Here we collect calculated values of the electron affinity, minimum direct gap and ionisation energy for 14 films that contain sulfur. Every value comes from HSE03 calculations run in VASP 6.6.1. Before these calculations, the structures were relaxed using PBEsol, which is not the method used for the values here.

```
crystal           crystal structure                   film  electron affinity (eV)  minimum direct gap (eV)  ionisation energy (eV)
Pb3SeS2(10-10)                P-3m1                 14.6 Å                   3.872                    1.111                     5.0
Zn3BeSeS3(11-20)               P3m1                  3.7 Å                   2.639                    4.283                     6.9
CdPbSeS(11-20)                  R3m                  4.1 Å                   3.037                    2.815                     5.5
LiAlS2(11-20)                  P3m1                 11.3 Å                   3.419                    3.274                     6.6
CaS(001)                  rock salt                  8.5 Å                   1.974                    3.333                     5.3
Cu2SnS3(010)                     Cc                 17.1 Å                   4.824                    0.652                     5.5
HgS(110)                zinc blende                 12.5 Å                   4.902                    1.048                     5.9
Na2SO4(010)                    Fddd                 12.2 Å                   1.733                    5.814                     7.5
Sn2SeS(110)                       –  8 Å, S at the surface                   3.697                    1.096                     4.7
Pb4SeS3(11-20)                 R-3m                  4.2 Å                   2.999                    2.209                     5.1
Zn5TeSe2S2(100)                Imm2                  6.0 Å                   3.498                    2.232                     5.6
Zn2TeS(11-20)                  P3m1                  8.1 Å                   3.115                    2.762                     5.9
Mg2SeS(11-20)                  R-3m                  9.4 Å                   3.538                    1.762                     5.3
Ge2SnSe2S(11-20)               P3m1                  7.9 Å                   3.848                    1.217                     5.0
```

For the electron affinity, the extremes are HgS(110) (4.902 eV) and Na2SO4(010) (1.733 eV), the former being the largest and the latter the smallest. The electron affinity and the minimum direct gap tend to move in opposite directions: a larger electron affinity mostly goes with a smaller minimum direct gap.

Compare LiAlS2(11-20) with Pb4SeS3(11-20). The electron affinity is 3.419 eV for LiAlS2(11-20) and 2.999 eV for Pb4SeS3(11-20), so LiAlS2(11-20) has the larger electron affinity, but its minimum direct gap is larger: 3.274 eV against 2.209 eV. Of the crystals in the table, 3 contain tin. Their electron affinity averages 4.123 eV, against 3.157 eV for the others.